**Calculated minimum direct gap and formation energy of crystals that contain gallium**

Calculations with PBEsol in GPAW 26.7.0 provided the minimum direct gap and formation energy of 8 crystals that contain gallium, which are presented in the following table. The mean atomic mass given in the table is not a calculated quantity. It follows directly from the chemical formula.

```
crystal      structure  minimum direct gap (eV)  mean atomic mass (u)  formation energy (eV/atom)
GaInTl2F6        Fm-3m                      2.0                    71                       -2.05
Ga2S3             R-3c                      0.7                    47                       -0.60
SrGaGeH           P3m1                      0.4                    58                       -0.52
Al2GaInP4           Cm                      1.7                    45                       -0.43
GaSbSe3             Cc                      0.8                    86                       -0.35
Al2GaIn2As5         Cm                      0.6                    73                       -0.31
CsRbGa6             Cm                      0.5                    80                       -0.18
Al2Ga3InSb6         Cm                      0.2                    92                       -0.11
```

Al2Ga3InSb6 shows the highest formation energy in the set, -0.11 eV/atom, while the lowest formation energy, -2.05 eV/atom, is found for GaInTl2F6. For most pairs of crystals in the table, the one with the higher mean atomic mass also has the higher formation energy. An exception is GaInTl2F6. Its mean atomic mass (71 u) is higher than that of Al2GaInP4 (45 u), yet its formation energy, -2.05 eV/atom, is lower than the -0.43 eV/atom of Al2GaInP4.